The table lists volume per atom and bulk modulus for 18 crystals that contain tin. We compute all values with PBE in VASP 6.6.1. Volumes from PBE usually come out slightly larger than measured ones, which makes the densities slightly too low.

```
crystal	structure	volume per atom (Å³)	bulk modulus (GPa)
SiSn7	P-43m	34.4	39.9
KSn2	cubic Laves	32.6	25.6
AgSn3	P-6m2	25.3	50.7
Hf4SiGeSn2O16	Pmmm	11.7	200.8
CuAuSn2	Pnnm	21.7	75.2
TiCo2Sn	Heusler	14.1	165.5
TiSnPb2O6	Fm-3m	13.3	158.7
Si2Sn	P-3m1	25.2	63.0
Si4Ge3Sn	P-43m	23.4	67.8
Si4GeSn3	Pm-3m	21.6	69.9
Na2LiSn	P6_3/mmc	27.5	18.1
Ta6SnSb	Pm-3	18.7	184.3
MgZnSnO4	Imma	11.8	145.2
HfSnS4	Imma	24.1	38.4
Si3Ge2Sn	Imm2	24.0	66.5
Li2Y2MgSn	P-6m2	24.4	42.2
SiGe4Sn	P3m1	25.2	57.1
Ni3Sn	Cu3Au type	13.0	164.4
```

We see a general tendency for a larger volume per atom to go with a lower bulk modulus. Ta6SnSb and MgZnSnO4 do not fit the tendency. With the larger volume per atom (18.7 Å³ against 11.8 Å³), Ta6SnSb still has the higher bulk modulus (184.3 GPa against 145.2 GPa).

Among these crystals, Hf4SiGeSn2O16 shows the highest bulk modulus (200.8 GPa), while Na2LiSn shows the lowest (18.1 GPa). We split the table: 3 crystals contain oxygen and average 168.2 GPa for the bulk modulus, the remaining ones 75.2 GPa.